Table of mean nearest-neighbour distance, band gap and formation energy for crystals of three elements

The values in the table are computed ones: the mean nearest-neighbour distance, band gap and formation energy of 14 crystals of three elements, from PBE+D3(BJ) runs in CP2K. Unlike the other columns, the mean atomic mass needs no calculation. It follows from the formula. As a rule, PBE+D3(BJ) underestimates band gaps compared with measurement.

| crystal | structure | mean nearest-neighbour distance (Å) | band gap (eV) | mean atomic mass (u) | formation energy (eV/atom) |
|---|---|---|---|---|---|
| Si2SnC | Pmn2_1 | 2.0733 | 0.44 | 47 | 0.35 |
| CuAg5Ge2 | Pm | 2.7672 | 0.00 | 94 | 0.09 |
| CuAuSn2 | P-31m | 2.7116 | 0.00 | 124 | -0.06 |
| GaAgTe2 | Ama2 | 2.6609 | 0.00 | 108 | -0.15 |
| Ga4Sb3As | Amm2 | 2.5734 | 0.00 | 90 | -0.15 |
| Ga2SbAs | P-4m2 | 2.5413 | 0.00 | 84 | -0.19 |
| Li2In3Ag3 | Cm | 2.8376 | 0.00 | 85 | -0.19 |
| Bi3Te2O | P-3m1 | 2.8691 | 0.00 | 150 | -0.32 |
| Ca2Hg3Ge | R-3m | 3.0966 | 0.00 | 126 | -0.37 |
| HgBiO2 | R-3m | 2.3058 | 0.00 | 110 | -0.60 |
| LaAlTe3 | I-4m2 | 2.8445 | 0.00 | 110 | -0.81 |
| AlB7N8 | Imm2 | 1.4761 | 2.75 | 13 | -1.00 |
| SrSnS3 | P6_3/mmc | 2.7321 | 0.00 | 61 | -1.02 |
| Li2GeO3 | Cmc2_1 | 1.8135 | 3.63 | 22 | -2.01 |

Sorted from the largest mean nearest-neighbour distance to the smallest mean nearest-neighbour distance, the list starts with Ca2Hg3Ge at 3.0966 Å and ends with AlB7N8 at 1.4761 Å. Crystals with a higher mean atomic mass tend to have a larger mean nearest-neighbour distance as well, though this is not a strict rule. Compare HgBiO2 with SrSnS3. Although HgBiO2 has a higher mean atomic mass (110 u versus 61 u), its mean nearest-neighbour distance is smaller (2.3058 Å versus 2.7321 Å).